### Crystals of two elements: densities of states near the Fermi level

For a first look at crystals of two elements, the table shows the densities of states near the Fermi level of 10 of them, as calculated with LDA in FLEUR. The crystal structures themselves come from an earlier relaxation with rVV10, a separate method. The mean atomic mass is worked out from the formula, not from the calculations.

| crystal | structure | DOS within 0.2 eV of the Fermi level (states/eV per atom) | mean atomic mass (u) |
|---|---|---|---|
| GeTe | zinc blende | 0.20 | 100 |
| FeTe | P4/nmm | 0.88 | 92 |
| WS2 | P6_3mc | 0.39 | 83 |
| AuO2 | Cmcm | 0.78 | 76 |
| AuO2 | rutile | 0.39 | 76 |
| GeSe | NiAs type | 0.12 | 76 |
| VSe2 | CdI2 type | 0.79 | 70 |
| FeS | P4/nmm | 0.56 | 44 |
| NiCl2 | P4/mmm | 1.44 | 43 |
| SiC | P3m1 | 0.17 | 20 |

Of all the crystals in the table, NiCl2 has the highest density of states near the Fermi level, 1.44 states/eV per atom, and GeSe has the lowest, 0.12 states/eV per atom. The density of states near the Fermi level does not follow the mean atomic mass in any clear way for these crystals.